### Net spin moments per atom of crystals of space group P4/mmm

The values in the table are computed ones: the net spin moments per atom of 7 crystals of space group P4/mmm, from AM05 runs in VASP 6.6.1. Before these calculations, the structures had already been relaxed with PBEsol. We list the mean atomic mass as well, but it is fixed by the formula and not computed in these runs.

| crystal | mean atomic mass (u) | net moment per atom (μB) |
|---|---|---|
| BiVO4 | 53.99 | 0.15 |
| Fe4CoNi5 | 57.58 | 1.48 |
| CoCu4Ru | 69.03 | 0.47 |
| Fe4CoPd5 | 81.44 | 1.52 |
| Fe2PtIr | 124.75 | 0.00 |
| Fe4CoPt5 | 125.77 | 1.51 |
| Ta4CoRu | 147.30 | 0.04 |

We looked for a trend between the net spin moment per atom and the mean atomic mass here and found none worth stating. With nearly equal net spin moment per atom (1.52 μB and 1.51 μB), Fe4CoPd5 and Fe4CoPt5 still end up with quite different values of the mean atomic mass, 81.44 u and 125.77 u. Along the series Fe4CoNi5 1.48 μB, Fe4CoPd5 1.52 μB, Fe4CoPt5 1.51 μB, only one element changes, moving down a group of the periodic table, but the net spin moment per atom does not change in one direction throughout.